Using UPET with PET-OMat-S, we calculated the formation energy, elastic constant C33 and elastic constant C12 for 7 crystals of space group I4mm. The table shows what came out. The mean atomic mass simply follows from each formula and does not come from the calculations. A calculation of this type does not establish that a crystal can be made, and some of the crystals considered here exist only on paper.

| crystal | formation energy (eV/atom) | C33 (GPa) | C12 (GPa) | mean atomic mass (u) |
|---|---|---|---|---|
| Ti3CrMoN5 | -1.20 | 501 | 210 | 36 |
| ScAlGaN3 | -1.01 | 345 | 40 | 31 |
| TiCoRuSi6 | -0.34 | 257 | 126 | 42 |
| Fe2Co3Ni2 | 0.01 | 253 | 59 | 58 |
| AlNiCu | -0.35 | 183 | 154 | 50 |
| NaPtGe3 | -0.28 | 109 | 55 | 87 |
| InSnBi | 0.04 | 57 | 40 | 148 |

Crystals with a higher elastic constant C33 mostly have a lower mean atomic mass. The tendency does not hold everywhere. Compare Ti3CrMoN5 and ScAlGaN3: the elastic constant C33 is 501 GPa for Ti3CrMoN5 and 345 GPa for ScAlGaN3, while the mean atomic mass is 36 u for Ti3CrMoN5 and 31 u for ScAlGaN3, so the mean atomic mass of Ti3CrMoN5 is higher. The highest elastic constant C33 belongs to Ti3CrMoN5 (501 GPa). The lowest elastic constant C33 belongs to InSnBi (57 GPa).